For this numerical experiment the shear modulus and bulk modulus of 13 crystals of space group C2/m that contain gallium were calculated with PET-OMat-S, using UPET 0.3.1, and the results are collected in the following table.

| crystal | shear modulus (GPa) | bulk modulus (GPa) |
|---|---|---|
| Sc4Ga3N7 | 113.6 | 186 |
| Ga2Ru3Sb2 | 37.6 | 101 |
| ScGaInN3 | 87.7 | 178 |
| Zr2GaSi3 | 76.1 | 114 |
| ScAl3Ga2N6 | 150.9 | 219 |
| Al2GaIn3N6 | 101.4 | 189 |
| Ga2Pd3Sb2 | 25.1 | 91 |
| SrAl2Ga2 | 24.7 | 51 |
| Al2GaTe3 | 24.8 | 46 |
| GaIn2Cu3O6 | 45.1 | 127 |
| ScAl2Ga2N5 | 133.7 | 218 |
| ZrNb2Ga9 | 75.5 | 112 |
| Sc3Ga2N5 | 115.8 | 194 |

As a rule, though not without exceptions, the crystals with a higher shear modulus are also those with a higher bulk modulus. Not all crystals follow the trend, as Sc4Ga3N7 and Al2GaIn3N6 show. The shear modulus is higher for Sc4Ga3N7 (113.6 GPa versus 101.4 GPa), but the bulk modulus of Sc4Ga3N7, 186 GPa, is lower than that of Al2GaIn3N6, 189 GPa. The calculated bulk modulus reaches its largest value for ScAl3Ga2N6, namely 219 GPa, and its smallest for Al2GaTe3, namely 46 GPa. Calculations of this kind do not show whether all of these crystals can actually be made, and some of them exist only on paper.